We calculated the defect formation energy and maximum shift of a host atom of 12 point defects in crystals that contain carbon with PET-MAD-S 1.6, using UPET, and collect the values below.

```
crystal    crystal structure                                                      defect  defect formation energy (eV)  max. shift of a host atom (Å)
TiNb2AlC2               P3m1  Al vacancy (next to 6 Al, 3 Nb and 3 Ti), cell of 47 atoms                          3.07                           0.05
HfTa2C3                 Immm                                Hf vacancy, cell of 29 atoms                          5.59                           0.12
Hf5NbC6                P-3m1                   C vacancy (site 1 of 3), cell of 47 atoms                          1.58                           0.08
ZrTaC2                  R-3m                                Ta vacancy, cell of 27 atoms                          6.39                           0.11
Si4Ge3C                 Amm2                  Si vacancy (next to 1 C), cell of 31 atoms                          1.62                           0.58
Si4SnC5                 P3m1                         Si-on-Sn antisite, cell of 40 atoms                         -3.23                           0.23
TiNbCN                 I-4m2         N vacancy (next to 2 Nb and 4 Ti), cell of 31 atoms                          2.41                           0.08
NbAlWC                 P-6m2                                 W vacancy, cell of 31 atoms                          1.53                           0.08
SiC                   P6_3mc                            F interstitial, cell of 49 atoms                          1.13                           0.08
ZrTi2CN2                I4mm                           N-on-C antisite, cell of 30 atoms                         -1.63                           0.03
Hf2CN                   C2/m                  Hf vacancy (site 1 of 3), cell of 23 atoms                          6.17                           0.17
Ta2Mo2CN3               P3m1           Mo-on-Ta antisite (next to 6 N), cell of 32 atoms                          1.18                           0.13
```

Of all entries, the Ta vacancy in ZrTaC2 has the highest defect formation energy, 6.39 eV, and the Si-on-Sn antisite in Si4SnC5 the lowest, -3.23 eV. Sorting the crystals by defect formation energy gives no recognizable pattern in the maximum shift of a host atom. Crystals that contain silicon (3 in the table) reach a mean defect formation energy of -0.16 eV, compared with 2.92 eV for the rest. The pure elements serve as the source and sink of atoms for the defect energies, and the defects carry no charge.